## Surface energy and band gap in films with (11-20) faces

For 7 films with (11-20) faces, surface energy and band gap were calculated with PBE, using ABINIT. The table gives the results.

| crystal | crystal structure | film | surface energy (J/m²) | band gap (eV) |
|---|---|---|---|---|
| AlGa2P3(11-20) | P3m1 | 3.9 Å | 0.62 | 2.0 |
| Al5AsP4(11-20) | R3m | 3.9 Å | 0.67 | 2.2 |
| Li2NbBiO6(11-20) | R-3 | 5.3 Å | 0.74 | 1.0 |
| AlBN2(11-20) | R3m | 8.6 Å | 1.15 | 2.5 |
| WMoN2(11-20) | P3m1 | 8.8 Å | 1.20 | 0.0 |
| SiSnC2(11-20) | R3m | 6.7 Å | 1.79 | 0.4 |
| Pt(11-20) | hcp | 8.3 Å | 1.84 | 0.0 |

Pt(11-20) has the highest surface energy in the table, 1.84 J/m². AlGa2P3(11-20) has the lowest, 0.62 J/m². Mostly, the surface energy is lower in crystals whose band gap is larger. The tendency does not always hold. For AlBN2(11-20), the band gap is larger than for AlGa2P3(11-20) (2.5 eV against 2.0 eV), and still its surface energy is higher (1.15 J/m² against 0.62 J/m²).